Outward shift of the neighbours, maximum shift of a host atom and defect formation energy for point defects in crystals that contain phosphorus

This table holds outward shift of the neighbours, maximum shift of a host atom and defect formation energy of 10 point defects in crystals that contain phosphorus. None of it is measured. I calculated everything with MACE-MPA-0 in MACE 0.3.16.

```
crystal     crystal structure                                                   defect  mean outward shift of neighbours (Å)  max. shift of a host atom (Å)  defect formation energy (eV)
CaNi2P2                I4/mmm                             Ca vacancy, cell of 24 atoms                                   0.0                          0.022                           3.0
AlGaIn2P4                Pmm2                      In-on-Ga antisite, cell of 32 atoms                                   0.1                          0.140                           0.4
RuP4                      P-1                P vacancy (site 4 of 6), cell of 29 atoms                                  −0.1                          0.260                           2.1
Nb3P2C                    R32                        C-on-P antisite, cell of 24 atoms                                  −0.1                          0.158                           1.8
Ga2In3AsP4                R3m         As-on-P antisite (site 4 of 4), cell of 30 atoms                                   0.1                          0.082                          −0.1
Mg2PCl                   P3m1                              P vacancy, cell of 35 atoms                                  −0.1                          0.363                           3.3
AlGa2InP4                Amm2                       P-on-In antisite, cell of 32 atoms                                  −0.2                          0.258                           1.6
Al3As2P                  Imm2                       As-on-P antisite, cell of 30 atoms                                   0.1                          0.072                           0.3
SiP                         –  Si-on-P antisite (site 3 of 3), sheet, cell of 36 atoms                                   0.0                          0.080                           1.4
Al6GaBP8                P-42m      P vacancy (next to 3 Al and 1 Ga), cell of 31 atoms                                  −0.3                          0.381                           3.0
```

The P vacancy in Al6GaBP8 has the largest maximum shift of a host atom in the table, 0.381 Å. The Ca vacancy in CaNi2P2 has the smallest, 0.022 Å. A larger maximum shift of a host atom tends to go with a smaller outward shift of the neighbours, though not in every case. One exception: the In-on-Ga antisite in AlGaIn2P4 has a larger maximum shift of a host atom than the Ca vacancy in CaNi2P2, 0.140 Å against 0.022 Å, but its outward shift of the neighbours is larger, 0.1 Å against 0.0 Å. The energies assume neutral defects. Atoms added or removed come from or go to the pure elements.